## Table of mean nearest-neighbour distance, density, formation energy and band gap for crystals of space group C2 that contain tellurium

For 12 crystals of space group C2 that contain tellurium, the mean nearest-neighbour distance, density, formation energy and band gap were calculated with LDA using SIESTA 5.4.2 and are given below.

```
crystal        mean nearest-neighbour distance (Å)  density (g/cm³)  formation energy (eV/atom)  band gap (eV)
Li2Ga2TeS3                                  2.3487              3.7                       −1.00           2.51
Al2Cu2TeS3                                  2.2978              4.3                       −0.77           1.35
Zn2Cd4TeS5                                  2.4184              5.1                       −0.65           1.07
NaIn2CuTe2Se2                               2.5473              5.2                       −0.42           0.35
Zn2Cd4Te3S3                                 2.4918              5.5                       −0.47           0.66
Mg2Ag4SiGeTe8                               2.6319              5.6                       −0.11           0.29
LiSbTe2                                     2.9426              5.8                       −0.43           0.28
ZnCd2Te3                                    2.6886              6.0                       −0.26           0.85
In2CuAgTe2Se2                               2.5255              6.0                       −0.23           0.00
Te8S                                        2.8234              6.4                       −0.01           0.16
In2CuAuTe2Se2                               2.5240              6.7                       −0.16           0.00
Ga2Au2TeS3                                  2.3572              7.1                       −0.34           0.89
```

A mean band gap of 1.11 eV is found for the 6 crystals that contain sulfur. The others average 0.29 eV. A general tendency is observed for the formation energy to fall as the band gap rises. One departure is seen for ZnCd2Te3, whose band gap of 0.85 eV is larger than the 0.28 eV of LiSbTe2, while its formation energy of −0.26 eV/atom is higher than the −0.43 eV/atom of LiSbTe2.